Table of densities for crystals of two elements

Scope: 10 crystals of two elements. Quantities: densities. Method: r2SCAN, run in ABACUS 3.10.1. The mean atomic mass is not a calculated result. It follows from the chemical formula.

| crystal | density (g/cm³) | mean atomic mass (u) |
|---|---|---|
| HfN (rock salt) | 14.31 | 96.2 |
| HfO2 (fluorite) | 11.11 | 70.2 |
| PtSe2 (CdI2 type) | 8.89 | 117.7 |
| PbS (rock salt) | 7.62 | 119.6 |
| SnSe2 (CdI2 type) | 5.55 | 92.2 |
| InAs (zinc blende) | 5.55 | 94.9 |
| GaAs (zinc blende) | 5.32 | 72.3 |
| MnSe (zinc blende) | 4.22 | 67.0 |
| ZnS (wurtzite) | 4.09 | 48.7 |
| CaCl2 (Pnnm) | 2.18 | 37.0 |

Of all entries, HfN has the highest density (14.31 g/cm³). The lowest belongs to CaCl2 (2.18 g/cm³). Most crystals with a higher mean atomic mass also show a higher density. The tendency does not hold for InAs and HfO2. Although InAs has the higher mean atomic mass, 94.9 u against 70.2 u, its density of 5.55 g/cm³ is lower than the 11.11 g/cm³ of HfO2. The heavier atoms of InAs would raise its density. Its volume per atom of 28.39 Å³, against 10.49 Å³ for HfO2, lowers it by more. Density being mean atomic mass divided by volume per atom, InAs ends up the less dense crystal. HfN and InAs have nearly the same mean atomic mass (96.2 u and 94.9 u) but clearly different densities (14.31 g/cm³ and 5.55 g/cm³).